Calculated lattice parameter a, band gap and density of crystals of space group F-43m

In the table, 14 crystals of space group F-43m are listed together with their lattice parameter a, band gap and density, obtained from MS2 calculations performed in GPAW.

| crystal | a (Å) | band gap (eV) | density (g/cm³) |
|---|---|---|---|
| ZrSiO4 | 8.253 | 5.2 | 2.2 |
| HfSiO4 | 8.235 | 5.1 | 3.2 |
| TiSiO4 | 7.932 | 4.5 | 1.9 |
| Ca2LiGe | 7.296 | 0.0 | 2.7 |
| YMgAuPb | 7.145 | 0.0 | 9.4 |
| LiIn2Ge | 6.974 | 0.0 | 6.1 |
| LiMg2Ge | 6.687 | 0.0 | 2.8 |
| LiZrAlPd | 6.325 | 0.8 | 6.1 |
| LiHfAlPd | 6.277 | 0.8 | 8.6 |
| Li2GaAu | 6.154 | 0.0 | 8.0 |
| VAlRe2 | 6.077 | 0.0 | 13.3 |
| Li2GaPd | 6.031 | 0.0 | 5.8 |
| Li2GaPt | 6.002 | 0.0 | 8.6 |
| TiMnIrGe | 5.962 | 0.6 | 11.5 |

When the crystals are compared in pairs, the one with the higher density usually has the smaller lattice parameter a. Compare YMgAuPb and Li2GaPd: the density is higher for YMgAuPb (9.4 g/cm³ against 5.8 g/cm³), whereas the lattice parameter a of YMgAuPb is larger (7.145 Å against 6.031 Å). This does not follow the tendency. For the subset of 3 crystals that contain silicon, the average lattice parameter a amounts to 8.140 Å, whereas the other crystals average 6.448 Å. Of the crystals listed, ZrSiO4 has the largest lattice parameter a, 8.253 Å, and TiMnIrGe has the smallest lattice parameter a, 5.962 Å.